Worked example: minimum direct gap and energy above the bulk of sheets that contain tin

The table below lists the minimum direct gap and energy above the bulk of 14 sheets that contain tin, all calculated with PBE+D3(BJ) in GPAW.

\begin{tabular}{lrrr}
\hline
crystal & form & minimum direct gap (eV) & energy above the bulk (J/m²) \\
\hline
TiSn3Se8 & 2 layers & 0.2 & 0.4 \\
GeSnSe3S & single layer & 0.5 & 0.4 \\
CdSn3O4 & 2 layers & 0.7 & 0.7 \\
Sn2Se3S & 3 layers & 0.8 & 0.4 \\
Sn2SeS3 & 4 layers & 0.9 & 0.3 \\
HgSnSe2 & 2 layers & 1.1 & 0.5 \\
Pt2SnSe3S3 & 2 layers & 1.1 & 0.5 \\
Sn5SeS9 & 2 layers & 1.1 & 0.3 \\
ZrSnN2Cl2 & single layer & 1.6 & 0.3 \\
SnPbBr6 & 2 layers & 1.7 & 0.2 \\
SnO & 5 layers & 1.7 & 0.6 \\
SnPbO2 & 2 layers & 1.8 & 0.4 \\
BeSnS2 & 2 layers & 2.5 & 0.4 \\
ZnSn3O4 & single layer & 2.6 & 0.4 \\
\hline
\end{tabular}

Of the crystals in the table, ZnSn3O4 has the largest minimum direct gap, 2.6 eV, and TiSn3Se8 has the smallest, 0.2 eV. Sorting the crystals by minimum direct gap does not bring any order into the energy above the bulk. If we take only the 7 crystals that contain selenium, we find a mean minimum direct gap of 0.8 eV, compared with 1.8 eV for all others.